Computed maximum shift of a host atom, gap between filled and empty levels and defect formation energy for point defects in crystals that contain zinc

Below, 8 point defects in crystals that contain zinc with their maximum shift of a host atom, gap between filled and empty levels and defect formation energy, each value calculated at the WC level in SIESTA.

```
crystal     crystal structure                                                                              defect  max. shift of a host atom (Å)  gap between filled and empty levels (eV)  defect formation energy (eV)
Zn2SiO4                 I-42d                                                   Li interstitial, cell of 29 atoms                          0.281                                     0.000                          0.61
Zn5TeC2                 P-62m  Zn vacancy (site 2 of 2), −2% biaxial strain in the (0001) plane, cell of 23 atoms                          0.419                                     0.000                          2.18
InGaZnO4                  R3m                                                    H interstitial, cell of 29 atoms                          0.383                                     0.000                          0.75
Mg3Zn2CdO6               P3m1                                   Cd-on-Zn antisite (site 1 of 2), cell of 36 atoms                          0.193                                     0.897                          1.06
MgZn2O3                  C2/m                                           O vacancy (site 2 of 4), cell of 23 atoms                          0.218                                     1.193                          5.15
ZnGeCl6                     –                                          Ge-on-Zn antisite, sheet, cell of 32 atoms                          0.189                                     1.357                          1.20
Mg2ZnCdTe4                 Cm                          Te vacancy (next to 1 Cd, 2 Mg and 1 Zn), cell of 31 atoms                          1.343                                     1.456                          3.05
Zn2SeS                     Cm                                           S vacancy (site 1 of 3), cell of 35 atoms                          0.661                                     1.956                          3.87
```

Defect formation energy tends to follow gap between filled and empty levels: the entries with a larger gap between filled and empty levels mostly show a higher defect formation energy. Compare the Cd-on-Zn antisite in Mg3Zn2CdO6 with the Zn vacancy in Zn5TeC2: gap between filled and empty levels 0.897 eV against 0.000 eV, so the Cd-on-Zn antisite in Mg3Zn2CdO6 has the larger gap between filled and empty levels. Its defect formation energy, 1.06 eV, is still lower than the 2.18 eV of the Zn vacancy in Zn5TeC2. A further exception is the Te vacancy in Mg2ZnCdTe4 against the O vacancy in MgZn2O3. The Te vacancy in Mg2ZnCdTe4 has 1.456 eV for gap between filled and empty levels and the O vacancy in MgZn2O3 has 1.193 eV, so the Te vacancy in Mg2ZnCdTe4 has the larger gap between filled and empty levels, while the defect formation energy of the Te vacancy in Mg2ZnCdTe4 (3.05 eV) is lower than that of the O vacancy in MgZn2O3 (5.15 eV). Mean gap between filled and empty levels: 0.522 eV for the 4 crystals that contain oxygen, 1.192 eV for the remaining ones. All defects are neutral. Energies refer to atoms exchanged with the pure elements.